**Crystals that contain iron: mean nearest-neighbour distance, bulk modulus and Young's modulus**

Below are calculated mean nearest-neighbour distance, bulk modulus and Young's modulus for 12 crystals that contain iron. Method: MACE-MPA-0, program: MACE 0.3.16. The mean atomic mass column isn't a calculated result. It follows directly from the formula.

```
crystal      structure  mean nearest-neighbour distance (Å)  bulk modulus (GPa)  mean atomic mass (u)  Young's modulus (GPa)
K2FeCoSe4           C2                                2.578                18.7                 63.61                  19.12
FeAsO4            Cmcm                                1.760                84.0                 32.46                 122.53
FeCoNi            P2/m                                2.481               172.7                 57.82                 150.36
FeTeSe          Pmn2_1                                2.418                79.6                 87.47                 161.47
Mn6Fe3Si2Ge      P-3m1                                2.426               122.9                 52.16                 178.97
Fe2CuPtB4           Pm                                1.983               233.7                 51.69                 179.30
Mn2FeGe          F-43m                                2.487               137.8                 59.59                 180.54
Fe3Pt2            Immm                                2.643               205.6                111.54                 186.01
Fe4CoNi2Pt      P4/mmm                                2.535               181.8                 74.35                 205.00
La2AlFeO6          R-3                                2.036               164.3                 45.66                 208.72
MnFe2CoPt8        Pmm2                                2.709               235.7                148.85                 258.62
FeCo         CsCl type                                2.474               212.2                 57.39                 285.11
```

The Young's modulus runs from 19.12 GPa for K2FeCoSe4 up to 285.11 GPa for FeCo. Crystals with a higher Young's modulus mostly have a higher bulk modulus as well, though not in every case. Compare La2AlFeO6 and Fe2CuPtB4: La2AlFeO6 has a Young's modulus of 208.72 GPa and Fe2CuPtB4 one of 179.30 GPa, so La2AlFeO6 has the higher Young's modulus. Its bulk modulus is lower, though: 164.3 GPa for La2AlFeO6, 233.7 GPa for Fe2CuPtB4. The Young's modulus hardly differs between Fe2CuPtB4 (179.30 GPa) and Mn2FeGe (180.54 GPa), yet the bulk modulus does: 233.7 GPa against 137.8 GPa.